**Calculated density and volume per atom of crystals of two elements**

Using tblite 0.8.0 at the GFN1-xTB level, we calculated the density and volume per atom of 8 crystals of two elements. The results are tabulated below. The mean atomic mass column is taken from the formula rather than from the calculations.

```
crystal,structure,mean atomic mass (u),density (g/cm³),volume per atom (Å³)
Ge3Sn,P3m1,84.15,5.3,26.2
Si3Sn,Pmma,50.74,3.5,24.3
ZrSe2,P2_1/c,83.06,5.9,23.3
WSe2,R3m,113.93,10.1,18.7
WS2,P6_3/mmc,82.65,8.0,17.1
NbW7,Cmmm,172.47,16.9,16.9
Si5C7,Cm,18.71,3.0,10.3
GeC4,R3m,24.13,5.0,8.0
```

Crystals with a higher density generally have a higher mean atomic mass as well, although the trend is not without exceptions. For WS2 and Ge3Sn the pattern is reversed: WS2 has the higher density (8.0 g/cm³ vs 5.3 g/cm³) but the lower mean atomic mass (82.65 u vs 84.15 u). Since the atoms of Ge3Sn take up more room (26.2 Å³ per atom against 17.1 Å³ for WS2), Ge3Sn ends up less dense than WS2, even with heavier atoms. The 3 crystals that contain tungsten have a mean density of 11.7 g/cm³, compared with 4.5 g/cm³ for the rest. At 16.9 g/cm³, the density of NbW7 is the highest in the set. At the other end, Si5C7 has a density of 3.0 g/cm³.